# Crystals of space group Pnma: maximum zone-centre phonon frequency without LO shift, minimum optical phonon frequency and minimum direct gap

Calculated with r2SCAN in VASP, the maximum zone-centre phonon frequency without LO shift, minimum optical phonon frequency and minimum direct gap of 8 crystals of space group Pnma are summarized in the following table.

| crystal | max. phonon at Γ, no LO shift (cm⁻¹) | min. optical phonon at Γ (cm⁻¹) | minimum direct gap (eV) |
|---|---|---|---|
| ThTe2 | 152 | 32.8 | 0.41 |
| ThSe2 | 201 | 37.6 | 1.03 |
| Ca2Si | 270 | 93.3 | 0.54 |
| CaMgSi | 301 | 125.7 | 0.17 |
| FeB2 | 951 | 248.0 | 0.78 |
| BaH2 | 982 | 58.8 | 3.84 |
| SrH2 | 1081 | 78.0 | 4.34 |
| MgH2 | 1304 | 130.2 | 4.07 |

There is a clear tendency for the maximum zone-centre phonon frequency without LO shift to be higher in crystals whose minimum direct gap is larger. Exceptions do occur. ThSe2 has a larger minimum direct gap than CaMgSi (1.03 eV against 0.17 eV), yet its maximum zone-centre phonon frequency without LO shift is lower (201 cm⁻¹ against 301 cm⁻¹). Averaged over the 3 crystals that contain hydrogen, the minimum direct gap is 4.08 eV. The remaining ones average 0.59 eV. At 4.34 eV, the minimum direct gap of SrH2 is the largest in the table. That of CaMgSi, 0.17 eV, is the smallest.